Calculated density and density of states near the Fermi level for 9 crystals that contain sulfur (PBEsol, GPAW). The column of mean atomic mass was worked out from the formulae, not calculated.

| crystal | density (g/cm³) | mean atomic mass (u) | DOS within 0.2 eV of the Fermi level (states/eV per atom) |
|---|---|---|---|
| KSnS2 (R-3m) | 3.716 | 55.5 | 0.749 |
| ScTaGe2S6 (Fm-3m) | 4.253 | 56.4 | 0.348 |
| V3S4 (C2/m) | 4.513 | 40.2 | 0.524 |
| GeSnCS (R3m) | 5.173 | 58.9 | 0.275 |
| NiSnS2 (P-3m1) | 5.832 | 60.4 | 0.636 |
| VPbS3 (cubic perovskite) | 6.028 | 70.9 | 0.686 |
| YNbCS (R3m) | 6.111 | 56.5 | 0.273 |
| CoSbS (Pmn2_1) | 7.158 | 70.9 | 0.182 |
| Cd2Pb2TeSe2S (P4/mmm) | 7.657 | 119.6 | 0.185 |

The density broadly runs against the density of states near the Fermi level: a higher density of states near the Fermi level usually comes with a lower density. Compare VPbS3 with ScTaGe2S6: VPbS3 has the higher density of states near the Fermi level (0.686 states/eV per atom against 0.348 states/eV per atom) but the higher density (6.028 g/cm³ against 4.253 g/cm³). Range of density of states near the Fermi level: from 0.182 states/eV per atom for CoSbS up to 0.749 states/eV per atom for KSnS2.